### Calculated band gaps for crystals of three elements

Below are band gaps of 13 crystals of three elements. We calculated them with GPAW at the r2SCAN+D3(BJ) level. Structure relaxation was done separately, with PBEsol. The mean atomic mass is not a calculated result. It follows from the formula.

| crystal | structure | mean atomic mass (u) | band gap (eV) |
|---|---|---|---|
| LiAsSe2 | Cc | 60 | 0.549 |
| AlCu6Sn | Pmm2 | 66 | 0.000 |
| Al4AsN3 | P-43m | 28 | 0.000 |
| Au3AsS3 | R3c | 109 | 1.506 |
| Si2SnO6 | C222 | 30 | 3.977 |
| NaBCl4 | Cmcm | 29 | 6.329 |
| Cd2TeSe | P-4m2 | 108 | 0.969 |
| K2BrCl | P4/mmm | 48 | 5.440 |
| SnSiO4 | P2_1 | 35 | 3.098 |
| CsNaCl2 | P4/mmm | 57 | 4.464 |
| Cs2RbCl3 | P-3m1 | 76 | 6.083 |
| Cs3NaCl4 | Pm-3m | 70 | 4.768 |
| NaInS2 | R-3m | 50 | 2.336 |

Averaged over the 5 crystals that contain chlorine, the band gap is 5.417 eV. For the rest it is 1.554 eV. In these crystals, band gap and mean atomic mass do not appear to be related in any clear way.